Worked example: the volume per atom, band gap and density of crystals of three elements

Here we look at 11 crystals of three elements. Their volume per atom, band gap and density, as listed below, are results of calculations with r2SCAN+D3(BJ)-ATM, performed in the unnamed code. Only the mean atomic mass is not a calculated quantity here, as it follows from the formula.

```
crystal          structure  mean atomic mass (u)  volume per atom (Å³)  band gap (eV)  density (g/cm³)
LuNbO4               P-4m2                  55.3                11.113            1.7              8.3
BiVO4             I4_1/amd                  54.0                14.216            2.8              6.3
Zn3CdO4               P3m1                  46.6                12.722            0.6              6.1
YAlO3     cubic perovskite                  32.8                 9.918            3.4              5.5
Ga3SbAs2             I-4m2                  80.1                24.412            0.5              5.5
Ti4C3O                R-3m                  30.4                10.032            0.0              5.0
MgZn3Se4                Cm                  67.0                23.332            2.2              4.8
Cs2SnF6              Fm-3m                  55.4                20.965            6.8              4.4
Zr2N2O              I4/mmm                  45.3                17.713            2.0              4.2
LiAlO2                R-3m                  16.5                 7.915            7.6              3.5
HfSiO4               P-6m2                  45.1                22.860            5.3              3.3
```

Broadly speaking, the mean atomic mass increases with the volume per atom in this set, so that a larger volume per atom generally means a higher mean atomic mass. The tendency does not hold for every pair. Compare HfSiO4 and LuNbO4: HfSiO4 has the larger volume per atom (22.860 Å³ against 11.113 Å³), while its mean atomic mass is lower (45.1 u against 55.3 u).